Volume per atom and density of crystals of space group R-3m

The table below collects the volume per atom and density for 11 crystals of space group R-3m, computed with PBE in VASP. Unlike the other columns, the mean atomic mass follows from the formula alone.

| crystal | volume per atom (Å³) | density (g/cm³) | mean atomic mass (u) |
|---|---|---|---|
| W | 16.58 | 18.41 | 184 |
| InTe4 | 31.94 | 6.50 | 125 |
| NaAu | 26.98 | 6.77 | 110 |
| AlIn3Sb2 | 44.98 | 3.78 | 102 |
| ScAgTe2 | 27.11 | 6.25 | 102 |
| TaN | 10.80 | 14.99 | 97 |
| LuVGa2 | 18.95 | 8.00 | 91 |
| Sr4TmSi | 41.98 | 3.61 | 91 |
| Sb3P2 | 23.70 | 5.99 | 85 |
| Ge3Te2S | 24.71 | 5.66 | 84 |
| Ru2S | 14.39 | 9.01 | 78 |

Of all the crystals here, W gives the highest density, 18.41 g/cm³, and Sr4TmSi the lowest density, 3.61 g/cm³. On the whole, density and volume per atom pull in opposite directions, in the sense that crystals whose density is higher mostly have a smaller volume per atom. One exception is InTe4 against Ge3Te2S: InTe4 has the higher density (6.50 g/cm³ against 5.66 g/cm³), yet its volume per atom is larger, 31.94 Å³ against 24.71 Å³. Look at the mean atomic masses, 125 u for InTe4 and 84 u for Ge3Te2S. Density is that mass over the volume per atom, so the heavier atoms of InTe4 outweigh its larger volume per atom and make it the denser crystal.